### Density, lattice parameter b and lattice parameter a of crystals of space group C222 that contain oxygen

We calculate the density, lattice parameter b and lattice parameter a of 14 crystals of space group C222 that contain oxygen. We use SevenNet-l3i5 and run the calculations in SevenNet. The table below shows the results.

```
crystal    density (g/cm³)  b (Å)  a (Å)
Hf2SiGeO8            6.729   9.99  5.375
Si2SnO6              3.020   9.63  5.230
Ti2GeO6              2.537   9.79  5.695
HfSi3O8              5.372   9.04  5.149
Hf3TiO8              7.263  10.39  5.593
Hf2VWO8              7.345  10.23  5.640
TiC2O6               2.713   8.98  4.297
Zr2TiO6              2.493  10.49  6.198
ZrSi2O6              2.555  10.01  5.205
Hf2GeO6              4.360  10.15  6.054
Zr2GeO6              2.808  10.28  6.123
Zr3TiO8              4.420  10.60  5.639
Si2GeO6              2.788   9.10  5.165
TiSn3O8              5.405  10.31  5.630
```

Zr2TiO6 shows the lowest density, 2.493 g/cm³. Hf2VWO8 shows the highest, 7.345 g/cm³. We find no clear link between the density and the lattice parameter b in these crystals. The 5 crystals that contain hafnium have a mean density of 6.214 g/cm³. The others have a mean of 3.193 g/cm³.